# Calculated mean nearest-neighbour distance and formation energy for crystals of space group Pmm2 that contain germanium

The table lists the mean nearest-neighbour distance and formation energy of 15 crystals of space group Pmm2 that contain germanium. I calculated all values with PET-OMat-S in UPET 0.3.1.

\begin{tabular}{lrr}
\hline
crystal & mean nearest-neighbour distance (Å) & formation energy (eV/atom) \\
\hline
Co5Ru3Si2Ge2 & 2.381 & -0.14 \\
HfSi3Ge3C & 2.197 & 0.11 \\
Ge5Sn3 & 2.598 & 0.05 \\
Ge2SeS & 2.575 & -0.21 \\
GePbSeS & 2.742 & -0.34 \\
Si3Ge3PbC & 2.203 & 0.29 \\
Si3Ge5 & 2.419 & 0.02 \\
Zr2PdPtSiGe & 2.644 & -0.89 \\
NiMoSiGe & 2.547 & -0.15 \\
CoPdSiGe & 2.398 & -0.29 \\
CoNiSiGe & 2.364 & -0.28 \\
Ti2Ta2Si3Ge & 2.603 & -0.36 \\
TiVGe2 & 2.646 & -0.30 \\
SiGe7 & 2.462 & 0.01 \\
Ti2PdPtSiGe & 2.553 & -0.77 \\
\hline
\end{tabular}

- The formation energy is highest for Si3Ge3PbC (0.29 eV/atom) and lowest for Zr2PdPtSiGe (-0.89 eV/atom).
- Crystals with a higher formation energy mostly have a smaller mean nearest-neighbour distance.
- An exception to this is Ge5Sn3. Its formation energy (0.05 eV/atom) is higher than that of CoPdSiGe (-0.29 eV/atom), yet its mean nearest-neighbour distance (2.598 Å) is larger than the 2.398 Å of CoPdSiGe.
- For the crystals that contain palladium, 3 in all, the mean formation energy comes to -0.65 eV/atom, against -0.11 eV/atom for the remaining ones.